### Density and volume per atom of crystals that contain gallium: calculated values

For 11 crystals that contain gallium, I calculated the density and volume per atom with PBE in VASP 6.6.1. The results are in the table below.

```
crystal,structure,density (g/cm³),volume per atom (Å³)
GaAgSn2O6,R3,6.9,12.36
GaTlTeSe,P4/mbm,6.6,30.11
Al3Ga4InN8,R-3m,6.3,9.73
GaIn4As3N2,R3m,5.7,22.60
Ga7As3N4,R3m,5.5,16.49
Ga3In3SbAs5,Cm,5.3,27.62
Al3Ga4InO12,P-3m1,5.2,10.58
Ga4In4Sb4As3P,P3m1,5.2,29.41
CaYGaO4,I4mm,5.1,12.30
Al2GaInN4,Cm,5.0,12.14
Al2Ga,Immm,4.0,17.08
```

The volume per atom is largest for GaTlTeSe and smallest for Al3Ga4InN8, at 30.11 Å³ and 9.73 Å³. I see no clear relation between the volume per atom and the density in this table. The density of a crystal equals its mean atomic mass over its volume per atom. If the mass is given in u and the volume in Å³, a factor of 1.6605 converts the quotient to g/cm³. Although the volume per atom of GaAgSn2O6 and that of CaYGaO4 are almost equal, at 12.36 Å³ and 12.30 Å³, their density differs clearly: 6.9 g/cm³ against 5.1 g/cm³. The mean volume per atom is 12.38 Å³ for the 4 crystals that contain aluminium, against 21.56 Å³ for the rest.

The calculations do not establish that all of these crystals can be made. Some of them have so far been described only on paper.